**Calculated effective electron mass and shear modulus of crystals that contain zinc**

This table summarizes calculated values of effective electron mass and shear modulus for 17 crystals that contain zinc. Each value comes from LDA, as implemented in SIESTA.

```
crystal        structure  electron mass (mₑ)  shear modulus (GPa)
LiZnN              P-43m                0.18                 84.9
Zn3TeS2             P3m1                0.12                 28.6
ZnHgS2            P6_3mc                0.07                 21.5
MgZnSe2           Pmc2_1                0.14                 19.0
Na2MgZnAs2         P-4m2                0.07                 26.9
ZnSe         zinc blende                0.09                 24.9
ZnCdHgTe3           P3m1                0.03                 17.2
ZnSiN2               R3m                0.45                 96.6
ZnCd3Te2S2          Cmm2                0.08                 15.9
MgZnSe2             P3m1                0.13                 18.0
ZnCdRh4O8          F-43m                0.77                 47.0
ZnSnO3               R32                0.19                 62.7
ZnS               P6_3mc                0.17                 35.2
ZnCd3Se4              Cm                0.06                 17.2
MgZnSn2O6             R3                0.22                 72.5
Mg2ZnHgTe3S         Pmm2                0.11                 14.3
ZnCdHgS3            P3m1                0.08                 15.8
```

Crystals with a higher shear modulus tend to have a larger effective electron mass as well. Among the departures from this tendency is ZnHgS2. Its shear modulus of 21.5 GPa exceeds the 14.3 GPa of Mg2ZnHgTe3S, whereas its effective electron mass (0.07 mₑ) is smaller than the 0.11 mₑ found for Mg2ZnHgTe3S.